# Computed densities in crystals of space group Pm-3m that contain silver

Calculations with PBE in VASP 6.6.1 give the densities of the 11 crystals of space group Pm-3m that contain silver listed here. The mean atomic mass follows from the formula alone and does not come from the calculations.

```
crystal   density (g/cm³)  mean atomic mass (u)
Ta3AgSi3              8.5                 105.0
ZnAg3Sb               7.4                 102.2
Zn2Ag3                6.5                  90.9
ZrGa3Ag               6.0                  81.7
LiAg4                 5.3                  87.7
RbCo3Ag               5.0                  74.0
CsV3Ag                4.5                  78.7
RbAg4                 4.2                 103.4
Be3AgS4               3.8                  32.9
K3SrAg3               2.2                  75.5
K3Ag2                 2.1                  66.6
```

The density ranges from 2.1 g/cm³ for K3Ag2 to 8.5 g/cm³ for Ta3AgSi3. On the whole, the mean atomic mass and the density rise together: where the mean atomic mass is higher, the density is mostly higher too.

One counterexample is RbAg4, whose mean atomic mass of 103.4 u is higher than that of ZrGa3Ag (81.7 u), although its density, 4.2 g/cm³, is lower than the 6.0 g/cm³ of ZrGa3Ag. RbAg4 is less dense than ZrGa3Ag even though its atoms are heavier. The reason is the volume per atom, which is 41.2 Å³ for RbAg4 and 22.5 Å³ for ZrGa3Ag. Since density is mean atomic mass divided by this volume, the larger volume outweighs the heavier atoms. For ZnAg3Sb the mean atomic mass is 102.2 u and for RbAg4 it is 103.4 u, almost the same. Their density, at 7.4 g/cm³ and 4.2 g/cm³, is clearly different.